## Band gap, electron affinity, surface energy and ionisation energy of films with (11-20) faces

The band gap, electron affinity, surface energy and ionisation energy shown here were calculated for 12 films with (11-20) faces with the unnamed code at the r2SCAN level.

| crystal | crystal structure | film | band gap (eV) | electron affinity (eV) | surface energy (J/m²) | ionisation energy (eV) |
|---|---|---|---|---|---|---|
| MgHgTe2(11-20) | R3m | 6.9 Å | 1.611 | 3.86 | 0.283 | 5.469 |
| K2PtC2(11-20) | P-3m1 | 5.2 Å | 0.871 | 0.37 | 0.325 | 1.243 |
| CsCrS2(11-20) | R-3m | 7.3 Å | 0.597 | 2.49 | 0.396 | 3.091 |
| Al2PN(11-20) | P3m1 | 7.0 Å | 1.969 | 3.51 | 0.443 | 5.481 |
| MgCdSe2(11-20) | R3m | 10.8 Å | 2.351 | 3.84 | 0.452 | 6.194 |
| GaIn2P3(11-20) | P3m1 | 8.1 Å | 1.641 | 3.87 | 0.699 | 5.510 |
| AlGa4P5(11-20) | R3m | 5.8 Å | 0.730 | 4.99 | 0.996 | 5.719 |
| InN(11-20) | wurtzite | 7.2 Å | 0.694 | 4.75 | 1.510 | 5.448 |
| ScInO3(11-20) | R3c | 5.5 Å | 2.506 | 4.22 | 1.516 | 6.729 |
| YScInN3(11-20) | P3m1 | 10.1 Å | 1.298 | 2.46 | 2.149 | 3.756 |
| Al2O3(11-20) | R-3c | 4.8 Å | 3.701 | 3.26 | 2.163 | 6.965 |
| Sc2AlInN4(11-20) | R-3m | 7.9 Å | 1.030 | 2.99 | 2.429 | 4.017 |

For most crystals, the larger the band gap, the higher the ionisation energy. Compare MgHgTe2(11-20) and AlGa4P5(11-20). With 1.611 eV, the band gap of MgHgTe2(11-20) is larger than the 0.730 eV of AlGa4P5(11-20), yet its ionisation energy, 5.469 eV, is lower than 5.719 eV. Al2O3(11-20) has the highest ionisation energy in the table (6.965 eV), and K2PtC2(11-20) has the lowest ionisation energy (1.243 eV).